Results for band gap, ionisation energy and electron affinity of films with (11-20) faces that contain selenium

Below, 14 films with (11-20) faces that contain selenium are listed together with their band gap, ionisation energy and electron affinity, which were obtained from LDA calculations in CP2K. All calculations were performed on structures previously relaxed with PBE.

| crystal | crystal structure | film | band gap (eV) | ionisation energy (eV) | electron affinity (eV) |
|---|---|---|---|---|---|
| Al4TeSeC2(11-20) | – | 7 Å, Se at the surface | 0.87 | 5.000 | 4.13 |
| Sn2TeSe(11-20) | R-3m | 4.4 Å | 1.05 | 5.088 | 4.04 |
| CdPbTeSe(11-20) | R3m | 4.4 Å | 1.95 | 5.444 | 3.49 |
| MgPbSeS(11-20) | R3m | 4.0 Å | 2.27 | 5.531 | 3.26 |
| Zn5Te2Se2S(11-20) | R3m | 8.3 Å | 1.66 | 5.605 | 3.95 |
| Zn2Hg2TeSe2S(11-20) | R3m | 8.6 Å | 1.01 | 5.632 | 4.62 |
| Cd3TeSe2(11-20) | P3m1 | 4.5 Å | 1.91 | 5.832 | 3.92 |
| ZnCd2SeS2(11-20) | P3m1 | 8.3 Å | 1.53 | 5.992 | 4.46 |
| ZnCdSeS(11-20) | P3m1 | 8.2 Å | 1.68 | 5.994 | 4.31 |
| Cd3SeS2(11-20) | P3m1 | 8.5 Å | 1.41 | 6.032 | 4.63 |
| MgZnSeS(11-20) | P3m1 | 10.1 Å | 2.22 | 6.119 | 3.90 |
| MgZnSe2(11-20) | R3m | 4.1 Å | 2.66 | 6.253 | 3.60 |
| MgZn3SeS3(11-20) | R3m | 3.9 Å | 2.92 | 6.337 | 3.42 |
| MgCdSe2(11-20) | P3m1 | 4.3 Å | 2.54 | 6.352 | 3.81 |

Where the band gap is larger, the electron affinity is mostly smaller. This tendency is not followed by Cd3SeS2(11-20) and Al4TeSeC2(11-20). Although Cd3SeS2(11-20) has the larger band gap (1.41 eV, compared with 0.87 eV for Al4TeSeC2(11-20)), its electron affinity of 4.63 eV is larger than the 4.13 eV of Al4TeSeC2(11-20). ZnCd2SeS2(11-20) and Sn2TeSe(11-20) also depart from the tendency. Although a larger band gap is obtained for ZnCd2SeS2(11-20) (1.53 eV, compared with 1.05 eV for Sn2TeSe(11-20)), its electron affinity of 4.46 eV is larger than the 4.04 eV found for Sn2TeSe(11-20).